The table lists electron affinity, ionisation energy and minimum direct gap for 6 films with (010) faces that contain sulfur, calculated with PBEsol in GPAW 26.7.0. All geometries come from a prior relaxation with r2SCAN.

```
crystal,crystal structure,film,electron affinity (eV),ionisation energy (eV),minimum direct gap (eV)
PbSO3(010),P2_1/m,5.3 Å,2.60,5.86,3.282
Cd3SeS2(010),Imm2,12.6 Å,4.62,5.85,1.230
Cd4TeSeS2(010),Cm,8.6 Å,4.20,5.76,1.557
GaInTeS2(010),Imm2,15.0 Å,3.34,5.13,1.831
Zn2BeTeS2(010),Imm2,3.9 Å,2.57,4.71,2.147
Pb3Se2S(010),Immm,6.0 Å,3.10,4.48,1.382
```

The electron affinity ranges from 2.57 eV for Zn2BeTeS2(010) to 4.62 eV for Cd3SeS2(010). Where the electron affinity is larger, the minimum direct gap is usually smaller. Counterexample: PbSO3(010), electron affinity 2.60 eV, minimum direct gap 3.282 eV, against Zn2BeTeS2(010), electron affinity 2.57 eV, minimum direct gap 2.147 eV. The electron affinity is larger for PbSO3(010), the minimum direct gap larger. For the remaining entries the mean electron affinity is 2.84 eV, against 3.97 eV for the 3 that contain selenium. PbSO3(010): electron affinity 2.60 eV, minimum direct gap 3.282 eV. Zn2BeTeS2(010): electron affinity 2.57 eV, minimum direct gap 2.147 eV. Close in electron affinity, far apart in minimum direct gap.